For 12 crystals that contain niobium, the elastic constant C13, elastic constant C11 and volume per atom were calculated with SevenNet-0 using SevenNet. The results are tabulated below. The column for mean atomic mass came from the chemical formula alone, not from any calculation.

| crystal | C13 (GPa) | mean atomic mass (u) | C11 (GPa) | volume per atom (Å³) |
|---|---|---|---|---|
| Sr2TiNbS6 (P4/mmm) | 32 | 50.84 | 121 | 21.899 |
| NbCu (R-3m) | 105 | 78.23 | 153 | 15.774 |
| Nb2B (CdI2 type) | 109 | 65.54 | 211 | 14.993 |
| Nb2C (CdI2 type) | 160 | 65.94 | 322 | 14.325 |
| BaNb2PbO6 (P4/mmm) | 98 | 62.63 | 246 | 14.073 |
| Sr2NbAlO6 (P4/mmm) | 100 | 39.11 | 321 | 12.491 |
| Nb3Co12Mo (P4/mmm) | 200 | 67.62 | 274 | 12.056 |
| Nb4CN3 (P-3m1) | 236 | 53.21 | 381 | 11.368 |
| TaNb5C3N3 (P-62m) | 196 | 60.29 | 384 | 11.198 |
| TaNbN2 (P-6m2) | 217 | 75.47 | 477 | 11.021 |
| ZrNbCrN3 (I4mm) | 122 | 46.36 | 391 | 10.733 |
| NbCrC2 (R-3m) | 189 | 42.23 | 379 | 10.030 |

- A larger volume per atom tended to go with a lower elastic constant C11 in this table.
- Nb2C and Nb3Co12Mo were one exception. Although Nb2C had the larger volume per atom (14.325 Å³, against 12.056 Å³ for Nb3Co12Mo), its elastic constant C11 of 322 GPa was higher than the 274 GPa of Nb3Co12Mo.
- Averaged over the 4 crystals that contain nitrogen, the elastic constant C11 was 408 GPa, against 253 GPa for the rest.